# Crystals that contain aluminium: volume per atom and density

The table below lists the volume per atom and density of 8 crystals that contain aluminium, calculated with PBE in VASP 6.6.1.

```
crystal    structure  volume per atom (Å³)  density (g/cm³)
AlC2          P4/mmm                  8.43             3.35
Al2O3           Immm                  9.19             3.69
Al2C3         P6/mmm                 11.53             2.59
AlB2As3       I4/mmm                 15.15             4.99
Al2Si             P1                 18.79             2.42
Sc2Al3As3      P-3m1                 20.24             4.06
Al3B2P          Cmmm                 20.37             1.81
AlIn3As4       I-42m                 27.98             4.98
```

Of all entries, AlIn3As4 had the largest volume per atom (27.98 Å³) and AlC2 the smallest (8.43 Å³). No clear relation between the volume per atom and the density was found in this table. The densities in this record followed from one relation: mean atomic mass in u, divided by volume per atom in Å³, times 1.6605, gives g/cm³. Sc2Al3As3 (20.24 Å³) and Al3B2P (20.37 Å³) were nearly equal in volume per atom. The density, however, was 4.06 g/cm³ for Sc2Al3As3 and 1.81 g/cm³ for Al3B2P. A mean volume per atom of 21.12 Å³ was found for the 3 crystals that contain arsenic, compared with 13.66 Å³ for the remainder.